We calculated the band gaps of 12 crystals of space group Pmm2 with PBE, running the calculations in Quantum ESPRESSO 7.5. The table gathers the results. The geometry of each crystal comes from an earlier relaxation with LDA, a separate method. Unlike the other values, the mean atomic mass is simply worked out from the formula of each crystal.

| crystal | band gap (eV) | mean atomic mass (u) |
|---|---|---|
| AgIrWMo | 0.0 | 145 |
| NbAgIrMo | 0.0 | 122 |
| TiAgIrMo | 0.0 | 111 |
| NbPb2BiO6 | 1.4 | 81 |
| ZrHfPb2O6 | 2.2 | 78 |
| LaNbPb2O6 | 1.8 | 74 |
| ZrTiPb2O6 | 2.3 | 65 |
| Ba2HfTiO6 | 2.4 | 60 |
| SrTiSeO2 | 1.2 | 49 |
| NaLaTi2O6 | 2.1 | 35 |
| FeCoNi2B4 | 0.0 | 34 |
| Al2Ga2PN3 | 0.0 | 33 |

It is worth checking whether mean atomic mass and band gap are related. In this table they show no clear connection. The 7 crystals that contain oxygen have a mean band gap of 1.9 eV. For the others the mean is 0.0 eV. With PBE, calculated band gaps are usually smaller than those found by measurement.